# Computed maximum zone-centre phonon frequency without LO shift, density, elastic constant C11 and elastic constant C13 of crystals of three elements

For 15 crystals of three elements, the table reports the maximum zone-centre phonon frequency without LO shift, density, elastic constant C11 and elastic constant C13. These are calculated values: UPET was used with PET-MAD-S 1.6 throughout.

<table>
<tr><th>crystal</th><th>structure</th><th>max. phonon at Γ, no LO shift (cm⁻¹)</th><th>density (g/cm³)</th><th>C11 (GPa)</th><th>C13 (GPa)</th></tr>
<tr><td>HfNbN2</td><td>P-6m2</td><td>667.2</td><td>11.2</td><td>486</td><td>83.7</td></tr>
<tr><td>Ru3WN4</td><td>P-3m1</td><td>539.1</td><td>11.0</td><td>328</td><td>87.2</td></tr>
<tr><td>HgPbBi2</td><td>P3m1</td><td>122.0</td><td>8.6</td><td>53</td><td>22.1</td></tr>
<tr><td>Hf2Ti3C5</td><td>R-3m</td><td>713.1</td><td>8.3</td><td>467</td><td>107.7</td></tr>
<tr><td>ZnPb2Se3</td><td>P-3m1</td><td>168.1</td><td>7.8</td><td>65</td><td>44.1</td></tr>
<tr><td>GaHgTe2</td><td>I4/mcm</td><td>221.7</td><td>7.6</td><td>14</td><td>20.3</td></tr>
<tr><td>TaNb6P7</td><td>R-3m</td><td>426.5</td><td>6.9</td><td>226</td><td>112.6</td></tr>
<tr><td>TiMoC</td><td>P31m</td><td>608.0</td><td>6.8</td><td>339</td><td>140.1</td></tr>
<tr><td>SiGe5N8</td><td>I-4</td><td>881.0</td><td>5.5</td><td>307</td><td>174.8</td></tr>
<tr><td>PdSnBr6</td><td>R-3</td><td>173.7</td><td>5.1</td><td>26</td><td>18.6</td></tr>
<tr><td>Cs2NaI3</td><td>P-3m1</td><td>122.3</td><td>3.8</td><td>14</td><td>9.8</td></tr>
<tr><td>Mg4Te3S</td><td>P-4m2</td><td>329.4</td><td>3.5</td><td>63</td><td>33.8</td></tr>
<tr><td>Si6GeSn</td><td>R3m</td><td>477.7</td><td>3.4</td><td>144</td><td>40.1</td></tr>
<tr><td>Al7CCl12</td><td>R-3</td><td>535.8</td><td>2.4</td><td>49</td><td>24.6</td></tr>
<tr><td>Na6PN</td><td>P-6m2</td><td>303.4</td><td>1.9</td><td>37</td><td>4.8</td></tr>
</table>

The highest elastic constant C13 in the table belongs to SiGe5N8, at 174.8 GPa. The lowest belongs to Na6PN, at 4.8 GPa. In most cases, a crystal whose elastic constant C11 is higher also has an elastic constant C13 that is higher, although there are exceptions. HfNbN2 and SiGe5N8 go against this tendency. The elastic constant C11 of HfNbN2 (486 GPa) is higher than that of SiGe5N8 (307 GPa), yet its elastic constant C13 (83.7 GPa) is lower than the elastic constant C13 of SiGe5N8 (174.8 GPa).